**Computed maximum shift of a host atom, outward shift of the neighbours and defect formation energy for point defects in crystals that contain copper**

Listed below are the maximum shift of a host atom, outward shift of the neighbours and defect formation energy of 10 point defects in crystals that contain copper, as calculated in the unnamed code with PBEsol.

```
crystal      crystal structure                                                             defect  max. shift of a host atom (Å)  mean outward shift of neighbours (Å)  defect formation energy (eV)
Ga3InCu4O8                P2/m                  In-on-Ga antisite (site 2 of 3), cell of 32 atoms                            0.1                                  0.13                         1.384
Al5Cu4Ag                    Cm  Ag-on-Cu antisite (next to 2 Ag, 7 Al and 3 Cu), cell of 30 atoms                            0.1                                  0.05                         0.475
Al6Cu5Rh                  Pmmm  Al-on-Cu antisite (next to 8 Al, 5 Cu and 1 Rh), cell of 24 atoms                            0.2                                  0.04                         1.247
NiCu                      R-3m                                       Cu vacancy, cell of 31 atoms                            0.0                                 -0.03                         1.505
Al7Cu                     P2/m                         Al vacancy (site 4 of 5), cell of 31 atoms                            0.1                                 -0.05                         0.679
AlCu                      C2/m               Al vacancy (next to 6 Al and 6 Cu), cell of 29 atoms                            0.1                                 -0.06                         0.742
AlGaCu2Se4                 I-4                                       Ga vacancy, cell of 39 atoms                            0.2                                 -0.18                         2.525
CuAgHgGeTe4                I-4                                       Ag vacancy, cell of 31 atoms                            0.2                                 -0.23                         0.397
GaCuO2                  Pna2_1                          O vacancy (site 2 of 2), cell of 31 atoms                            0.8                                 -0.23                         2.738
GaCuSiSe4                  I-4                                       Si vacancy, cell of 34 atoms                            0.8                                 -0.51                         2.390
```

- A tendency can be observed for the outward shift of the neighbours to be smaller in crystals whose maximum shift of a host atom is larger, though not without exceptions.
- The Al-on-Cu antisite in Al6Cu5Rh departs from this tendency: its maximum shift of a host atom is larger than that of the Al vacancy in AlCu (0.2 Å against 0.1 Å), yet its outward shift of the neighbours is larger (0.04 Å against -0.06 Å).
- A further exception is found for the In-on-Ga antisite in Ga3InCu4O8 and the Cu vacancy in NiCu. Although the In-on-Ga antisite in Ga3InCu4O8 has the larger maximum shift of a host atom (0.1 Å against 0.0 Å), its outward shift of the neighbours of 0.13 Å is larger than that of the Cu vacancy in NiCu, which is -0.03 Å.
- The outward shift of the neighbours ranges from -0.51 Å for the Si vacancy in GaCuSiSe4 to 0.13 Å for the In-on-Ga antisite in Ga3InCu4O8.

Energies are reported for neutral defects, the atoms being exchanged with the pure elements.